We calculate the volume per atom and density of 9 crystals that contain gallium with PBE, running the unnamed code, and collect the results in this table.

\begin{tabular}{lrr}
\hline
crystal & volume per atom (Å³) & density (g/cm³) \\
\hline
GaN (P4\_2/mnm) & 12.31 & 5.7 \\
Ga2O3 (Cmcm) & 9.66 & 6.4 \\
Ga2SnO4 (spinel) & 12.81 & 6.0 \\
Ga3InP4 (P4/mmm) & 18.30 & 5.1 \\
GaInN2 (I-42d) & 13.75 & 6.4 \\
Ga2Si (P6/mmm) & 17.83 & 5.2 \\
GaP (P6\_222) & 18.84 & 4.4 \\
Al2Ga3As5 (I-4m2) & 23.62 & 4.5 \\
GaMo (WC type) & 15.62 & 8.8 \\
\hline
\end{tabular}

At 23.62 Å³, the volume per atom of Al2Ga3As5 is the largest in the table. Ga2O3 sits at the other end with 9.66 Å³. In most cases, a crystal whose volume per atom is larger has a lower density. The tendency does not hold for GaMo and GaN. Although GaMo has a larger volume per atom (15.62 Å³, against 12.31 Å³ for GaN), its density of 8.8 g/cm³ is higher than the 5.7 g/cm³ of GaN. The larger volume per atom of GaMo would lower its density, but its atoms average 83 u, while those of GaN average 42 u. That difference in mass makes GaMo the denser crystal.